# Maximum shift of a host atom and outward shift of the neighbours of point defects in crystals that contain silicon

The following table collects calculated maximum shift of a host atom and outward shift of the neighbours for 13 point defects in crystals that contain silicon. We obtain them with GFN1-xTB in tblite 0.8.0.

| crystal | crystal structure | defect | max. shift of a host atom (Å) | mean outward shift of neighbours (Å) |
|---|---|---|---|---|
| SiGe6Sn | P3m1 | Ge-on-Si antisite, cell of 32 atoms | 0.040 | 0.026 |
| SiGe7Sn4 | P3m1 | Sn-on-Ge antisite (site 1 of 7), cell of 36 atoms | 0.181 | 0.169 |
| SiGe4Sn3 | P-43m | Si-on-Sn antisite, cell of 32 atoms | 0.185 | −0.184 |
| SiGe4Sn | P3m1 | Sn-on-Si antisite, cell of 54 atoms | 0.205 | 0.173 |
| Si2Sn | P3m1 | Si-on-Sn antisite (site 2 of 4), cell of 36 atoms | 0.212 | −0.203 |
| Si2GeSn | Pmm2 | Sn-on-Si antisite (next to 2 Si and 2 Sn), +2% biaxial strain in the (001) plane, cell of 32 atoms | 0.234 | 0.196 |
| TaSi3C4 | P3m1 | C-on-Si antisite (site 1 of 3), cell of 32 atoms | 0.293 | −0.266 |
| Si4SnC5 | R3m | C vacancy (site 2 of 5), cell of 29 atoms | 0.306 | −0.158 |
| Si3C | P-4m2 | C-on-Si antisite (next to 2 C), +1.2% biaxial strain in the (001) plane, cell of 32 atoms | 0.336 | −0.335 |
| SiC | Imm2 | C vacancy, −3% biaxial strain in the (110) plane, cell of 31 atoms | 0.342 | −0.198 |
| Si7Sn | P-4m2 | Sn-on-Si antisite (site 2 of 4), cell of 32 atoms | 0.436 | 0.206 |
| Si5SnC6 | Pm | Si vacancy (site 3 of 5), cell of 23 atoms | 0.752 | 0.359 |
| Si4Ge7Sn | P3m1 | Si vacancy (site 3 of 4), cell of 47 atoms | 1.754 | −0.488 |

The maximum shift of a host atom ranges from 0.040 Å for the Ge-on-Si antisite in SiGe6Sn to 1.754 Å for the Si vacancy in Si4Ge7Sn. We find no clear pattern between the maximum shift of a host atom and the outward shift of the neighbours in these crystals.